The table lists the lattice parameter a and Fermi velocity of 8 crystals of the Cu3Au type, calculated at the PBEsol level with VASP.

```
crystal  a (Å)  mean Fermi velocity (×10⁵ m/s)
GaNi3     3.53                             2.3
TiFe3     3.58                             2.4
TiIr3     3.83                             4.9
Mg3Al     4.35                            10.1
MnAu3     4.04                             5.4
HfIr3     3.92                             5.1
Ru3Ge     3.79                             2.5
ZrIr3     3.94                             5.2
```

Sorting by either lattice parameter a or Fermi velocity leads to one and the same ordering of the entries.